### Calculated longitudinal speed of sound, effective hole mass and effective electron mass for crystals of space group P-43m that contain arsenic

Here are 8 crystals of space group P-43m that contain arsenic with their longitudinal speed of sound, effective hole mass and effective electron mass. These values come from PBE calculations run in GPAW.

| crystal | longitudinal speed of sound (km/s) | hole mass (mₑ) | electron mass (mₑ) |
|---|---|---|---|
| Sn3As4 | 3.436 | 0.39 | 0.09 |
| Li4Zn3CdAs4 | 4.639 | 0.08 | 0.03 |
| Ga3AlAs4 | 5.019 | 0.09 | 0.03 |
| Si3As4 | 5.152 | 0.33 | 0.29 |
| Al4SbAs3 | 5.423 | 0.19 | 0.13 |
| GaAl3As4 | 5.502 | 0.18 | 0.14 |
| Al4As3P | 6.188 | 0.25 | 0.31 |
| Al4AsP3 | 7.225 | 0.31 | 0.30 |

Looking down the columns, crystals with a larger effective electron mass usually also show a higher longitudinal speed of sound. Sn3As4 and Ga3AlAs4 go against the trend. The effective electron mass is larger for Sn3As4 (0.09 mₑ versus 0.03 mₑ), but the longitudinal speed of sound of Sn3As4 (3.436 km/s) is lower than that of Ga3AlAs4 (5.019 km/s). The 5 crystals that contain aluminium have a mean longitudinal speed of sound of 5.871 km/s, and the rest have a mean of 4.409 km/s. In this set, Al4AsP3 has the highest longitudinal speed of sound, 7.225 km/s, and Sn3As4 the lowest, 3.436 km/s.